# Table of mean nearest-neighbour distance, density and formation energy for crystals that contain cadmium

Below are mean nearest-neighbour distance, density and formation energy for 14 crystals that contain cadmium. All numbers come from PBEsol calculations run in Quantum ESPRESSO.

\begin{tabular}{lrrr}
\hline
crystal & mean nearest-neighbour distance (Å) & density (g/cm³) & formation energy (eV/atom) \\
\hline
RbKCd2F6 (Fm-3m) & 2.39 & 4.50 & -2.412 \\
TaVCdO6 (Cm) & 1.85 & 6.51 & -2.315 \\
MgCdO2 (Pm) & 2.02 & 5.01 & -1.793 \\
In2CdSnO6 (P-6m2) & 2.07 & 6.76 & -1.358 \\
CdCo2SiO6 (P-3m1) & 1.88 & 5.98 & -1.159 \\
Mg7CdTe2S6 (P3m1) & 2.49 & 3.01 & -1.133 \\
CdZnS2 (P-4m2) & 2.38 & 4.61 & -0.710 \\
InCd2CuS4 (I-42m) & 2.37 & 4.88 & -0.566 \\
Cd6TeSe3S2 (P31m) & 2.59 & 5.46 & -0.542 \\
CdHg2Se3 (Imm2) & 2.65 & 7.23 & -0.310 \\
CdHg4S5 (R3m) & 2.54 & 7.05 & -0.268 \\
Sr3Al6In2CdSb3 (P31m) & 2.80 & 4.57 & -0.187 \\
Cd2Au3 (C2/m) & 2.88 & 15.14 & -0.156 \\
CdIr4 (R-3m) & 2.69 & 19.76 & 0.116 \\
\hline
\end{tabular}

The formation energy ranges from -2.412 eV/atom for RbKCd2F6 to 0.116 eV/atom for CdIr4. In general, mean nearest-neighbour distance and formation energy go up together here, with a few departures. RbKCd2F6 and CdCo2SiO6 go against this: RbKCd2F6 has the larger mean nearest-neighbour distance (2.39 Å against 1.88 Å), yet its formation energy is lower, -2.412 eV/atom against -1.159 eV/atom. Mg7CdTe2S6 is a further exception: its mean nearest-neighbour distance of 2.49 Å is larger than the 2.37 Å of InCd2CuS4, yet its formation energy, -1.133 eV/atom, is lower than that of InCd2CuS4 (-0.566 eV/atom). With mean nearest-neighbour distances of 2.39 Å and 2.38 Å, RbKCd2F6 and CdZnS2 are close, but their formation energies of -2.412 eV/atom and -0.710 eV/atom are not.